Transverse speed of sound and bulk modulus for crystals of space group P-4m2

We calculated the transverse speed of sound and bulk modulus of 13 crystals of space group P-4m2 with SevenNet-0, using SevenNet, and the results are listed below.

```
crystal      transverse speed of sound (km/s)  bulk modulus (GPa)
MgCdTe2                                   1.5               36.58
V5CrSi2                                   3.1              198.85
MgCdSe2                                   1.9               44.75
Cd2TeSe                                   1.3               36.43
AlInP2                                    2.9               71.13
Mg2SeS                                    2.6               49.34
MgCdS2                                    2.3               53.94
Zn2SO                                     2.6               83.39
NbV5Ni2                                   2.6              176.73
MgCdO2                                    2.5              102.22
VCr5Si2                                   2.9              217.24
Al2Ga4Sb3P3                               2.2               57.29
Al2RuMo5                                  3.0              240.83
```

Among these crystals, Al2RuMo5 has the highest bulk modulus (240.83 GPa) and Cd2TeSe the lowest (36.43 GPa). If you compare pairs of crystals, the one with the higher transverse speed of sound mostly also has the higher bulk modulus. Not every pair follows this. For AlInP2 the transverse speed of sound is 2.9 km/s and the bulk modulus is 71.13 GPa. For NbV5Ni2 they are 2.6 km/s and 176.73 GPa. So the higher transverse speed of sound here comes with the lower bulk modulus. We see the same kind of exception with Mg2SeS and MgCdO2. With 2.6 km/s, Mg2SeS has a higher transverse speed of sound than MgCdO2 at 2.5 km/s, but Mg2SeS has a bulk modulus of 49.34 GPa, which is lower than the 102.22 GPa found for MgCdO2. Taking only the 3 crystals that contain vanadium, the mean bulk modulus comes to 197.61 GPa. The rest of the table gives 77.59 GPa.